Table of electron affinity and minimum direct gap for films that contain oxygen

Using CP2K with optB88-vdW, I obtained electron affinity and minimum direct gap for 12 films that contain oxygen. These are listed in the table. All structures used here had first been relaxed with PBEsol.

```
crystal,crystal structure,film,electron affinity (eV),minimum direct gap (eV)
Rh2O3(0001),R-3c,6.9 Å,4.821,0.40
MgCd3O4(010),Amm2,13.0 Å,5.217,0.55
HfTeO(11-20),P3m1,5.3 Å,4.268,1.26
Bi2O3(001),P-42_1c,8.3 Å,4.764,1.89
TiGeO4(001),P2_1/c,9.8 Å,5.005,2.00
Al2O3(010),Pbcn,7.2 Å,4.266,2.44
LaYO3(11-20),P3m1,5.7 Å,1.662,2.66
LiNbO3(11-20),R3c,10.3 Å,4.054,3.16
NbGaO4(001),C2/m,18.9 Å,3.943,3.51
ZrTiO4(100),Pmn2_1,7.8 Å,3.700,3.88
HfTiO4(010),P2_1/m,3.8 Å,3.738,4.13
Li2CO3(001),C2/c,8.4 Å,1.330,5.26
```

Of all the crystals, Li2CO3(001) has the largest minimum direct gap, at 5.26 eV, and Rh2O3(0001) has the smallest, at 0.40 eV. The electron affinity and the minimum direct gap tend to move in opposite directions: a larger electron affinity usually comes with a smaller minimum direct gap. TiGeO4(001) and HfTeO(11-20) are an exception. TiGeO4(001) has the larger electron affinity (5.005 eV against 4.268 eV). Yet its minimum direct gap is larger, at 2.00 eV against 1.26 eV.